Below are 11 point defects in crystals that contain cadmium. For each one the table gives the gap between filled and empty levels, outward shift of the neighbours and defect formation energy, as calculated with PBEsol in VASP.

| crystal | crystal structure | defect | gap between filled and empty levels (eV) | mean outward shift of neighbours (Å) | defect formation energy (eV) |
|---|---|---|---|---|---|
| MgCdCl4 | – | Cl vacancy (next to 1 Cd and 2 Mg), sheet, cell of 23 atoms | 0.5 | 0.00 | 3.64 |
| Cd6SeS5 | Cm | S vacancy (site 2 of 5), cell of 35 atoms | 1.5 | -0.24 | 2.67 |
| ZnCd6S7 | Cm | S vacancy (site 6 of 7), cell of 27 atoms | 1.7 | -0.30 | 2.66 |
| Mg2CdHgTe4 | Pm | Te-on-Hg antisite, cell of 32 atoms | 0.7 | 0.19 | 1.70 |
| HgCdTe2 | R3m | Hg vacancy (site 2 of 2), cell of 31 atoms | 0.0 | -0.26 | 1.61 |
| MgCd2Hg3Te6 | P3m1 | Te vacancy (next to 3 Hg and 1 Mg), cell of 35 atoms | 0.4 | -0.05 | 1.44 |
| Be3CdSe3S | R3m | Se-on-S antisite, cell of 32 atoms | 2.5 | 0.10 | 0.39 |
| Zn2CdHgS4 | P3m1 | Cd-on-Zn antisite (site 1 of 2), +2.4% biaxial strain in the (0001) plane, cell of 32 atoms | 0.7 | 0.14 | 0.18 |
| Zn5CdSe3S3 | P3m1 | S-on-Se antisite (next to 3 Cd and 1 Zn), cell of 36 atoms | 1.0 | -0.09 | -0.36 |
| MgCdSeS | Pmm2 | S-on-Se antisite (site 1 of 3), cell of 24 atoms | 1.6 | -0.09 | -0.38 |
| Cd2TeSe | R3m | Se-on-Te antisite, cell of 28 atoms | 0.2 | -0.13 | -0.41 |

The largest outward shift of the neighbours in the table belongs to the Te-on-Hg antisite in Mg2CdHgTe4 (0.19 Å). The smallest outward shift of the neighbours belongs to the S vacancy in ZnCd6S7 (-0.30 Å). In this table, defect formation energy and outward shift of the neighbours show no clear relation to each other. Defects are treated as neutral, with energies taken relative to the pure elements as the source and sink of atoms.